### Gap between filled and empty levels and defect formation energy across point defects in crystals that contain selenium, computed values

The table below lists the gap between filled and empty levels and defect formation energy of 7 point defects in crystals that contain selenium, all calculated with r2SCAN+D3(BJ) in GPAW.

```
crystal      crystal structure                                             defect  gap between filled and empty levels (eV)  defect formation energy (eV)
ZrTiSeS3                  P3m1                       Zr vacancy, cell of 23 atoms                                       0.5                           7.4
WMoSe2S2                    Pm          S vacancy (site 2 of 4), cell of 23 atoms                                       0.5                           3.6
SiSe2                   P2_1/c         Si vacancy (site 1 of 2), cell of 23 atoms                                       2.1                           2.7
Hf2Sn2Se5S3                 Pm         Se vacancy (site 4 of 5), cell of 23 atoms                                       0.0                           2.2
Bi2Sb2Te5Se                R3m  Se-on-Bi antisite (site 2 of 2), cell of 30 atoms                                       0.0                           1.7
MoSe2                 P6_3/mmc                   H interstitial, cell of 25 atoms                                       0.0                           1.2
ZrSnSe4                  P-3m1                  Li interstitial, cell of 25 atoms                                       0.0                          −1.8
```

There is a tendency in the table: a higher defect formation energy mostly comes with a larger gap between filled and empty levels. The tendency does not hold for the Zr vacancy in ZrTiSeS3 and the Si vacancy in SiSe2. The defect formation energy of the Zr vacancy in ZrTiSeS3 is higher, 7.4 eV compared with 2.7 eV, but its gap between filled and empty levels, 0.5 eV, is smaller than that of the Si vacancy in SiSe2, 2.1 eV. The Zr vacancy in ZrTiSeS3 has the highest defect formation energy in the table, at 7.4 eV, and the Li interstitial in ZrSnSe4 has the lowest defect formation energy, at −1.8 eV. The mean defect formation energy is 4.4 eV among the 3 crystals that contain sulfur and 0.9 eV among the rest. The defects are neutral, and their energies refer to atoms exchanged with the pure elements.